Calculated defect formation energy and maximum gap near the Fermi level of zinc vacancies in crystals that contain tellurium

We collect here the defect formation energy and maximum gap near the Fermi level of 8 zinc vacancies in crystals that contain tellurium. r2SCAN calculations in the unnamed plane-wave code provide every value.

```
crystal	crystal structure	defect	defect formation energy (eV)	max. gap near the Fermi level (eV)
Zn2BeTeSe2	P3m1	Zn vacancy (next to 4 Se), cell of 23 atoms	3.3	2.1
Zn5Te2S3	C2	Zn vacancy (site 3 of 3), cell of 39 atoms	2.8	1.1
MgZn6Te7	R3m	Zn vacancy (site 2 of 6), cell of 41 atoms	2.8	1.5
ZnCdTe2	Cm	Zn vacancy (site 1 of 2), cell of 31 atoms	2.7	1.5
Zn5TeSe3S	Imm2	Zn vacancy (site 2 of 5), cell of 29 atoms	2.5	0.9
Zn5Te3S2	R3m	Zn vacancy (site 2 of 5), cell of 29 atoms	2.2	0.6
ZnHg2Te3	Cm	Zn vacancy (site 1 of 2), cell of 23 atoms	2.1	0.3
Zn2Hg3Te4Se	R3m	Zn vacancy (next to 3 Se and 1 Te), cell of 29 atoms	1.8	0.4
```

The maximum gap near the Fermi level ranges from 0.3 eV for the Zn vacancy in ZnHg2Te3 to 2.1 eV for the Zn vacancy in Zn2BeTeSe2. On the whole, the maximum gap near the Fermi level grows with the defect formation energy: where the defect formation energy is higher, the maximum gap near the Fermi level is mostly larger too. The Zn vacancy in Zn5Te2S3 and the Zn vacancy in ZnCdTe2 run against this trend: the Zn vacancy in Zn5Te2S3 has the higher defect formation energy (2.8 eV against 2.7 eV), yet its maximum gap near the Fermi level is smaller, 1.1 eV against 1.5 eV.

The defects are neutral, and their energies refer to atoms exchanged with the pure elements.